# Calculated ionisation energy, band gap and electron affinity for sheets that contain selenium

Logged here are 10 sheets that contain selenium with their ionisation energy, band gap and electron affinity, computed at the rev-vdW-DF2 level using CP2K 2026.2. These runs used structures relaxed previously with PBE+D3(BJ).

```
crystal,form,ionisation energy (eV),band gap (eV),electron affinity (eV)
WMoSe4,2 layers,5.031,1.150,3.881
GaSe,single layer,6.008,1.942,4.066
W2Se3S,2 layers,5.391,1.308,4.083
PtSe2,single layer,5.781,1.350,4.431
Bi5SbTe8Se,2 layers,4.959,0.456,4.503
BiSbTe2Se,2 layers,5.008,0.477,4.531
InSe,single layer,6.155,1.609,4.547
SrSbSe3,2 layers,6.100,1.333,4.767
HfSe2,single layer,5.721,0.616,5.105
ZrHf2Se6,single layer,5.732,0.475,5.257
```

For band gap, the extremes are GaSe at 1.942 eV and Bi5SbTe8Se at 0.456 eV, the former being the largest and the latter the smallest in the set. There is a general tendency in the table for a higher ionisation energy to go with a larger band gap, although it does not hold for every pair. Compare ZrHf2Se6 and WMoSe4. Although ZrHf2Se6 has the higher ionisation energy (5.732 eV, with 5.031 eV for WMoSe4), its band gap is smaller, at 0.475 eV against 1.150 eV.